For 10 crystals of space group P-43m, the table gives the Poisson's ratio and transverse speed of sound as PET-MAD-S 1.6 calculations in UPET yield them. The mean atomic mass does not come from the calculations but follows directly from the formula.

| crystal | Poisson's ratio | transverse speed of sound (km/s) | mean atomic mass (u) |
|---|---|---|---|
| MgBe7C4 | 0.182 | 7.4 | 11.3 |
| Ga4Sb3As | 0.247 | 2.4 | 89.9 |
| InB3N4 | 0.302 | 5.0 | 25.4 |
| MgZn3Se4 | 0.303 | 2.3 | 67.0 |
| In4PN3 | 0.329 | 2.6 | 66.5 |
| Cd4TeSe3 | 0.354 | 1.6 | 101.8 |
| Mg3CdTe4 | 0.355 | 1.6 | 87.0 |
| Cu4I3Br | 0.362 | 1.6 | 89.3 |
| Na3Ag5Se4 | 0.386 | 1.4 | 77.0 |
| Cu3AgBr4 | 0.433 | 1.1 | 77.3 |

The table shows a tendency for the transverse speed of sound to decrease as the Poisson's ratio increases. One exception involves InB3N4 and Ga4Sb3As. Although InB3N4 has the higher Poisson's ratio, with 0.302 against 0.247, its transverse speed of sound of 5.0 km/s is higher than that of Ga4Sb3As, 2.4 km/s. At the top of the range in Poisson's ratio stands Cu3AgBr4 with 0.433. At the bottom stands MgBe7C4 with 0.182.